For this entry we calculated the lattice parameter a, maximum atomic spin moment and formation energy of 7 crystals of space group R3 that contain oxygen, using r2SCAN+rVV10 as implemented in the unnamed code.

```
crystal,a (Å),max. spin moment of an atom (μB),formation energy (eV/atom)
LaScFeBiO6,5.669,3.9,-2.692
ScFeBi2O6,5.652,3.9,-2.055
ScTi2BiO6,5.456,0.7,-2.843
ScRu2BiO6,5.453,0.6,-1.698
ScFe2BiO6,5.387,3.9,-2.078
Cu4SiGeSn2O12,5.051,0.7,-1.472
NiIClO8,4.927,1.7,-0.248
```

There is a rough trend in the table: a higher formation energy mostly comes with a smaller lattice parameter a. Take LaScFeBiO6 (formation energy -2.692 eV/atom, lattice parameter a 5.669 Å) and ScTi2BiO6 (formation energy -2.843 eV/atom, lattice parameter a 5.456 Å). The first has the higher formation energy, but its lattice parameter a is larger, which goes against the trend. The lattice parameter a ranges from 4.927 Å for NiIClO8 up to 5.669 Å for LaScFeBiO6.